# Volume per atom, minimum direct gap and density of crystals of four elements: Calculated Values

The volume per atom, minimum direct gap and density of 12 crystals of four elements were computed in Quantum ESPRESSO 7.5 at the PBE level and are listed here.

```
crystal            volume per atom (Å³)  minimum direct gap (eV)  density (g/cm³)
NaLiB2O4 (I-4)                      8.1                      6.7              2.9
ScAlGaN3 (Imm2)                    10.0                      2.1              5.1
La2YAl3O9 (P-3m1)                  10.8                      3.5              6.0
ScGa2InN4 (R3m)                    11.0                      1.6              6.7
YSc2AlN4 (R3m)                     11.5                      1.4              4.7
ScGa2InN4 (P3m1)                   13.5                      1.1              5.5
Sr2ZrHfO6 (Pmm2)                   14.5                      3.9              6.2
Ag6MoSiO8 (R3)                     15.8                      0.9              5.9
KZrCuS3 (Cmcm)                     22.0                      0.6              3.6
Zn2Pb3Se2S3 (R3m)                  26.5                      0.4              6.3
CaMgPI (R3m)                       27.3                      2.3              3.4
TlBiTeSe (C2/m)                    33.2                      0.4              7.7
```

In most pairs, the crystal with the larger minimum direct gap has the smaller volume per atom. CaMgPI and ScGa2InN4 (P3m1) run against this tendency: CaMgPI has the larger minimum direct gap (2.3 eV against 1.1 eV), yet its volume per atom is larger, 27.3 Å³ against 13.5 Å³. With PBE, volumes come out slightly large and densities slightly low compared with measurement.